This screening covered 10 crystals of space group R3m that contain phosphorus. Their Poisson's ratio and elastic constant C12 were computed with PET-OMat-S in UPET 0.3.1 and are collected in the table.

```
crystal      Poisson's ratio  C12 (GPa)
TiNbPC                 0.255      106.4
AlIn4P2N3              0.338       68.4
GaIn2As2P5             0.331       66.6
Al4GaP5                0.251       49.6
Ga2In3As2P3            0.264       36.6
In4CdP4Se              0.287       36.5
Al5Sb2As2P             0.261       35.0
Ga4InSb4P              0.264       27.9
SrPH                   0.251       26.2
NaBiPI                 0.270       19.1
```

For the other crystals the mean Poisson's ratio is 0.258, whereas the 5 crystals that contain indium average 0.297. Set against the elastic constant C12, the Poisson's ratio of these crystals shows no evident trend.

A calculation of this type does not establish that a crystal can be made, and several of the crystals here exist only on paper.